## Results for crystals of space group P4mm: volume per atom and Young's modulus

This table holds volume per atom and Young's modulus for 16 crystals of space group P4mm. The values come from SevenNet-l3i5 calculations run in SevenNet 0.13.0.

| crystal | volume per atom (Å³) | Young's modulus (GPa) |
|---|---|---|
| Sc2TaNbFe2Ru2 | 15.5 | 113 |
| NbCr2MoN2 | 11.2 | 165 |
| Mg2ZnCuO4 | 9.7 | 170 |
| BaPd2AsP | 22.4 | 60 |
| Ba2CoNiTe4 | 29.5 | 34 |
| Mn2AlInCd2Cu2 | 16.0 | 70 |
| HfTi3CN3 | 10.4 | 380 |
| SmB5C | 9.7 | 160 |
| CuPtIrRu | 14.2 | 182 |
| AlCoAgPt | 14.2 | 107 |
| Sr2TiPbO6 | 15.1 | 75 |
| Fe2Ag3Pd3 | 15.5 | 92 |
| Mn2Cu2BiAs | 16.8 | 65 |
| InAg9SnSb | 19.6 | 30 |
| Al4CoNi2Pt | 12.6 | 119 |
| ScNbFeRu | 15.6 | 102 |

HfTi3CN3 tops the table in Young's modulus with 380 GPa, while InAg9SnSb comes last with 30 GPa. Crystals with a larger volume per atom mostly have a lower Young's modulus. Compare CuPtIrRu with SmB5C. With 14.2 Å³, CuPtIrRu has a larger volume per atom than SmB5C (9.7 Å³), and still its Young's modulus of 182 GPa is higher than that of SmB5C, which is 160 GPa.

Calculations of this kind do not show whether all of these crystals can be made, and some of them exist only on paper.